Crystals that contain niobium: volume per atom, formation energy and density of states near the Fermi level

The volume per atom, formation energy and density of states near the Fermi level shown below were computed for 10 crystals that contain niobium using PBEsol in VASP. Note that the mean atomic mass is determined by the composition, not by the calculations. These results do not establish that each crystal can actually be made. Some of the structures considered exist only on paper.

```
crystal              mean atomic mass (u)  volume per atom (Å³)  formation energy (eV/atom)  DOS within 0.2 eV of the Fermi level (states/eV per atom)
Nb3V2N5 (I4/mmm)                     45.1                 9.790                      -1.175                                                        0.7
TiTa2NbC4 (P2/m)                     68.8                10.736                      -0.760                                                        0.3
TaNb2MoC2 (P3m1)                     81.1                13.356                      -0.499                                                        0.4
Ti2TaNbRu4 (P4/mmm)                  96.7                14.814                      -0.495                                                        0.7
ZrNbV2Si4 (Pmm2)                     49.8                14.838                      -0.409                                                        0.7
ZrTa2NbSi4 (Pmmm)                    82.3                15.913                      -0.394                                                        0.4
Nb3Sn (P6_3/mmc)                     99.4                18.372                      -0.104                                                        1.2
NbW3 (P2/m)                         161.1                16.062                      -0.065                                                        0.4
NbMoSi2 (R-3m)                       61.3                15.873                      -0.033                                                        0.9
MgNb2 (P6_3/mmc)                     70.0                17.828                       0.367                                                        0.7
```

The largest volume per atom in the table belongs to Nb3Sn (18.372 Å³), and the smallest to Nb3V2N5 (9.790 Å³). In most cases, a crystal with a larger volume per atom than another also has a higher formation energy. An example of an exception is provided by Nb3Sn and NbMoSi2. The volume per atom is larger for Nb3Sn (18.372 Å³) than for NbMoSi2 (15.873 Å³), but the formation energy is lower for Nb3Sn, at -0.104 eV/atom against -0.033 eV/atom.